The table lists the effective electron mass and formation energy of 16 crystals that contain tantalum, calculated with r2SCAN+rVV10 in the unnamed code. Mean atomic masses are obtained from the chemical formula, not from the calculations.

```
crystal,structure,electron mass (mₑ),mean atomic mass (u),formation energy (eV/atom)
TaInGe2O6,P4/mmm,0.285,53.70,-1.5826
TaSn2BiO6,Pmm2,0.658,72.33,-1.7940
TaPb2BiO6,Amm2,0.534,90.03,-1.8640
TaSbO5,Cmmm,0.389,54.67,-2.0221
TaNbH2O6,R-3,0.565,37.19,-2.1558
NaTaNbCuO6,R3,0.962,45.64,-2.5070
TaVMoO8,P1,0.764,41.44,-2.5100
Ca2TaBiO6,Pmm2,2.163,56.61,-2.6038
Sr2TaBiO6,Pmm2,2.808,66.12,-2.6573
HfTa2GeO8,Pmm2,0.826,61.75,-2.7420
TaGaO4,P2/c,0.917,52.44,-2.7454
Sc2TaBiO8,I-4,1.265,50.65,-2.8266
KNaTaNbO6,R3,0.597,43.19,-2.8629
TaNbAl2O8,Cm,2.667,37.98,-2.9395
Sc2TaVO8,I-4,3.417,37.48,-3.3299
Sc2TaNbO8,I-4,2.379,40.98,-3.4417
```

The highest formation energy belongs to TaInGe2O6 (-1.5826 eV/atom). The lowest belongs to Sc2TaNbO8 (-3.4417 eV/atom). The formation energy and the effective electron mass tend to run in opposite directions: a higher formation energy usually comes with a smaller effective electron mass. The tendency fails for NaTaNbCuO6 and KNaTaNbO6. Although NaTaNbCuO6 has the higher formation energy, -2.5070 eV/atom against -2.8629 eV/atom, its effective electron mass of 0.962 mₑ is larger than the 0.597 mₑ of KNaTaNbO6.